SevenNet was used with SevenNet-l3i5 to calculate the mean nearest-neighbour distance and density of the 11 crystals that contain arsenic tabulated below. Mean atomic masses are included for reference and are derived from the formulae, not from the calculations. The calculations say nothing about whether all of these crystals can be made. Some have only ever been proposed in theory.

```
crystal             mean nearest-neighbour distance (Å)  mean atomic mass (u)  density (g/cm³)
Hg3AsP (P-6m2)                                     2.63                   142              8.8
Ga2InSb2As (P3m1)                                  2.63                    95              5.3
GaInSbAs (P2)                                      2.62                    95              5.3
GaIn3As3P (Amm2)                                   2.55                    84              5.1
Mn3FeRu2As3 (Amm2)                                 2.44                    72              8.4
Cu3AsSe3 (R3c)                                     2.42                    72              5.9
BaCa2AsP (P4mm)                                    2.87                    65              2.9
AlGa2InAsP3 (Cm)                                   2.42                    56              4.1
Ga4AsN3 (Pmm2)                                     2.04                    49              5.9
Al7As4P3 (C2)                                      2.41                    42              3.1
Ca3As2O8 (R-3m)                                    1.85                    31              3.9
```

Across the set, mean nearest-neighbour distance ranges from 1.85 Å for Ca3As2O8 to 2.87 Å for BaCa2AsP. There is a broad tendency for a higher mean atomic mass to go with a larger mean nearest-neighbour distance. One counter-example is GaInSbAs, whose mean atomic mass of 95 u is higher than the 65 u of BaCa2AsP. Even so, its mean nearest-neighbour distance is smaller, at 2.62 Å compared with 2.87 Å.